Computed density, density of states near the Fermi level and volume per atom for crystals of space group R-3m

Calculated density, density of states near the Fermi level and volume per atom (method PBE, code CP2K 2026.2) are tabulated for 11 crystals of space group R-3m. The column for mean atomic mass is derived from the formula alone.

```
crystal     mean atomic mass (u)  density (g/cm³)  DOS within 0.2 eV of the Fermi level (states/eV per atom)  volume per atom (Å³)
NbCu                        78.2             8.32                                                       0.89                  15.6
ZrAl                        59.1             4.81                                                       0.86                  20.4
TaMo4                      113.0            11.16                                                       0.84                  16.8
W2SiC                      101.9            13.14                                                       0.66                  12.9
HfSnSe4                    102.2             6.68                                                       0.38                  25.4
MgSiP2                      28.6             2.79                                                       0.38                  17.0
Li4GaIn2As                  50.3             4.56                                                       0.31                  18.3
Cd2AsCl                     83.8             5.59                                                       0.21                  24.9
CoPtSi4                     61.1             6.99                                                       0.20                  14.5
Ga2CO                       41.9             6.51                                                       0.14                  10.7
Hf4C3N                      95.5            13.03                                                       0.14                  12.2
```

Across the table, mean atomic mass and density largely rise together. Compare ZrAl and Ga2CO: mean atomic mass 59.1 u and 41.9 u, density 4.81 g/cm³ and 6.51 g/cm³. Despite the higher mean atomic mass, ZrAl has the lower density. ZrAl is less dense than Ga2CO although its atoms are heavier, since each atom occupies more volume, 20.4 Å³ against 10.7 Å³. TaMo4 and W2SiC also depart from the trend. The mean atomic mass of TaMo4 is higher, 113.0 u compared with 101.9 u, but its density of 11.16 g/cm³ is lower than the 13.14 g/cm³ of W2SiC. Despite heavier atoms, TaMo4 is less dense than W2SiC. The volume per atom accounts for this: 16.8 Å³ for TaMo4, 12.9 Å³ for W2SiC. The mean density is 10.89 g/cm³ for the 3 crystals that contain carbon and 6.36 g/cm³ for all others. W2SiC marks the upper end of the density range with 13.14 g/cm³, and MgSiP2 the lower end with 2.79 g/cm³. For W2SiC and HfSnSe4 the mean atomic mass nearly matches (101.9 u, 102.2 u), while the density clearly does not (13.14 g/cm³, 6.68 g/cm³).